**Crystals of space group I4/m: calculated density, volume per atom and net spin moment per atom**

Below are 8 crystals of space group I4/m. Their density, volume per atom and net spin moment per atom come from PBEsol calculations carried out in VASP 6.6.1.

| crystal | density (g/cm³) | volume per atom (Å³) | net moment per atom (μB) |
|---|---|---|---|
| MnAu4 | 17.1 | 16.357 | 0.81 |
| ZrRuPb2O6 | 9.0 | 13.000 | 0.20 |
| Fe4Ni | 8.4 | 11.095 | 2.16 |
| Sr2MgReO6 | 6.6 | 12.204 | 0.09 |
| Sr2NiTeO6 | 6.2 | 12.271 | 0.20 |
| Sr2TiRuO6 | 5.9 | 11.848 | 0.20 |
| Sr2NiSO6 | 5.7 | 10.608 | 0.20 |
| VO2 | 3.9 | 11.720 | 0.33 |

Among these crystals, Sr2MgReO6 has the smallest net spin moment per atom, 0.09 μB, while that of Fe4Ni is largest, 2.16 μB. In this table, the net spin moment per atom and the density show no clear relation. Averaged over the 4 crystals that contain strontium, the net spin moment per atom is 0.17 μB. For the remaining crystals the mean is 0.88 μB.